In this example, 6 crystals that contain tantalum are compared. Their mean nearest-neighbour distance, Fermi velocity and density of states near the Fermi level were calculated with AM05+SOC, using VASP.

| crystal | mean nearest-neighbour distance (Å) | mean Fermi velocity (×10⁵ m/s) | DOS within 0.2 eV of the Fermi level (states/eV per atom) |
|---|---|---|---|
| Ta3Nb (Fm-3m) | 2.84 | 5.450 | 1.4 |
| Ta3Mo (Fm-3m) | 2.80 | 5.996 | 1.1 |
| TaAs (rock salt) | 2.60 | 5.865 | 0.8 |
| TaP (rock salt) | 2.50 | 7.091 | 0.7 |
| Ta3Ru (Fm-3m) | 2.76 | 5.270 | 0.5 |
| TaN (rock salt) | 2.19 | 9.453 | 0.4 |

As a rule, crystals with a larger mean nearest-neighbour distance are seen to have a higher density of states near the Fermi level as well, although there are exceptions. The trend does not hold everywhere. Compared with TaAs, Ta3Ru has a larger mean nearest-neighbour distance (2.76 Å against 2.60 Å), but its density of states near the Fermi level is lower (0.5 states/eV per atom against 0.8 states/eV per atom).